**Table of shear modulus, elastic constant C12 and effective hole mass for crystals that contain sulfur**

We calculated the shear modulus, elastic constant C12 and effective hole mass of 10 crystals that contain sulfur. The method was r2SCAN. The program was the unnamed code. The results are collected in the table below.

| crystal | shear modulus (GPa) | C12 (GPa) | hole mass (mₑ) |
|---|---|---|---|
| LiCuS (P4_2/mmc) | 38 | 41.90 | 0.35 |
| RuS2 (Pa-3) | 132 | 59.59 | 0.98 |
| SrCaS2 (P4/mmm) | 38 | 43.05 | 0.54 |
| Zn3TeS2 (P3m1) | 31 | 42.14 | 0.29 |
| MgCd3Se2S2 (P3m1) | 17 | 46.02 | 0.40 |
| ZnS (R3m) | 35 | 58.77 | 0.44 |
| AgGaS2 (P3m1) | 21 | 66.21 | 0.56 |
| MgCd2Se2S (I-4m2) | 17 | 32.20 | 0.39 |
| ZnBe3Te2S2 (R3m) | 44 | 41.88 | 0.36 |
| MgCd5Se3S3 (P3m1) | 16 | 44.06 | 0.41 |

Which crystal has the largest effective hole mass? The answer is RuS2, with 0.98 mₑ. The smallest effective hole mass is found for Zn3TeS2, with 0.29 mₑ. A pattern appears when we sort by elastic constant C12. As the elastic constant C12 becomes higher, the effective hole mass mostly becomes larger. Some crystals may break the pattern. Take Zn3TeS2 and MgCd2Se2S as a counterexample. Their elastic constant C12 values are 42.14 GPa and 32.20 GPa. Their effective hole mass values are 0.29 mₑ and 0.39 mₑ. So Zn3TeS2 has the higher elastic constant C12, but its effective hole mass is smaller. MgCd3Se2S2 and SrCaS2 give a further exception. Look first at the elastic constant C12. MgCd3Se2S2 has 46.02 GPa, and SrCaS2 has 43.05 GPa. Now look at the effective hole mass. MgCd3Se2S2 has 0.40 mₑ, and SrCaS2 has 0.54 mₑ. So the effective hole mass of MgCd3Se2S2 is smaller, even though its elastic constant C12 is higher. A similar elastic constant C12 does not mean a similar effective hole mass. RuS2 has 59.59 GPa and ZnS has 58.77 GPa. Yet their effective hole mass values are 0.98 mₑ and 0.44 mₑ.